The table below lists the density of states near the Fermi level and volume per atom of 8 crystals that contain indium, all calculated with PBEsol in GPAW 26.7.0.

```
crystal     structure  DOS within 0.2 eV of the Fermi level (states/eV per atom)  volume per atom (Å³)
Sc4In2SbAs     P4/mmm                                                      0.876                 21.08
NbInNi2        P4/mmm                                                      0.732                 14.75
Na3In          I4/mmm                                                      0.546                 28.47
InBiTeO        P4/nmm                                                      0.409                 23.45
Ti4InSnC2       P-6m2                                                      0.371                 14.59
InCu2Au2Sb       I4mm                                                      0.306                 17.81
CaIn2C2          P2/m                                                      0.270                 17.63
In3As2N          P3m1                                                      0.131                 23.52
```

If we set the density of states near the Fermi level against the volume per atom, no clear pattern emerges for these crystals. No crystal in the table exceeds Sc4In2SbAs in density of states near the Fermi level, which reaches 0.876 states/eV per atom there, and none falls below In3As2N, at 0.131 states/eV per atom. These results say nothing about whether every crystal here can be made, and some of them exist only on paper.